## Point defects in crystals that contain cobalt, maximum atomic spin moment, distance to the site's neighbours, substitution energy and change in volume per atom

6 point defects in crystals that contain cobalt, maximum atomic spin moment, distance to the site's neighbours, substitution energy and change in volume per atom. All values calculated with LDA in the unnamed plane-wave code.

```
crystal  crystal structure                                                               defect  max. spin moment of an atom (μB)  mean distance to neighbours (Å)  substitution energy (eV)  change in volume (%)
CoO                   R-3m                                           Ga-doped, cell of 28 atoms                               2.1                            1.970                    -1.547                 1.752
GdCo3B2             P6/mmm                                            C-doped, cell of 36 atoms                               6.9                            1.975                     0.896                -0.426
KCoO2               P4/nmm                                           Pb-doped, cell of 32 atoms                               2.2                            2.065                     0.899                 5.562
Co2B                I4/mcm                                            P-doped, cell of 24 atoms                               0.8                            2.170                    -0.177                 2.814
Co3Pd                 Pmm2                                           Ni-doped, cell of 32 atoms                               1.7                            2.468                    -0.305                -1.315
CoNiCu2               P4mm  Ir-doped, −3.6% biaxial strain in the (001) plane, cell of 36 atoms                               1.6                            2.485                     0.734                 0.819
```

- Of the crystals listed, C-doped GdCo3B2 has the largest maximum atomic spin moment and P-doped Co2B the smallest.
- As a tendency, maximum atomic spin moment is smaller in crystals whose distance to the site's neighbours is larger.
- One exception: C-doped GdCo3B2, with distance to the site's neighbours 1.975 Å, has a maximum atomic spin moment of 6.9 μB, while Ga-doped CoO, with distance to the site's neighbours 1.970 Å, has 2.1 μB. So C-doped GdCo3B2 has the larger distance to the site's neighbours but its maximum atomic spin moment is larger.

Neutral defects only. The reference for exchanged atoms is the pure elements.